Distance to the site's neighbours and change in volume per atom of point defects in crystals that contain phosphorus

I run MACE-MPA-0 calculations in MACE for 13 point defects in crystals that contain phosphorus, and the table shows the resulting distance to the site's neighbours and change in volume per atom.

| crystal | crystal structure | defect | mean distance to neighbours (Å) | change in volume (%) |
|---|---|---|---|---|
| AlGaPN | R3m | 7.69% Mg | 2.020 | -0.376 |
| InBP2 | R3m | 14.3% Zn | 2.352 | -3.010 |
| Ta2AsP | Imm2 | 11.1% Se | 2.615 | 0.679 |
| TaNbP2 | Cm | 16.7% Ge | 2.603 | 2.418 |
| Cs2P3 | Fmmm | 25% Sr | 3.354 | -6.285 |
| Sc3P2 | P4/m | 12.5% As | 2.857 | 0.905 |
| Al2In2Sb3P | Pmm2 | 25% Sn | 2.837 | 0.140 |
| Mg2PCl | P-6m2 | S-doped, cell of 32 atoms | 2.464 | -0.277 |
| Mg2PN3 | Cmc2_1 | Mn-doped, cell of 48 atoms | 2.129 | 0.185 |
| Ga2AsP | P-4m2 | 6.25% Ge | 2.444 | 0.033 |
| Al3AsP2 | C222 | 25% Se | 2.530 | 1.360 |
| AlP | zinc blende | Ni-doped, cell of 54 atoms | 2.237 | -0.682 |
| InP | rock salt | Al-doped, cell of 32 atoms | 2.583 | -1.451 |

The change in volume per atom is largest for TaNbP2 with 16.7% Ge, at 2.418 %, and smallest for Cs2P3 with 25% Sr, at -6.285 %. Sorting by distance to the site's neighbours does not bring the change in volume per atom into any clear order in this set. Nearly the same distance to the site's neighbours, 2.603 Å for TaNbP2 with 16.7% Ge and 2.583 Å for Al-doped InP, comes here with clearly different values of change in volume per atom: 2.418 % and -1.451 %.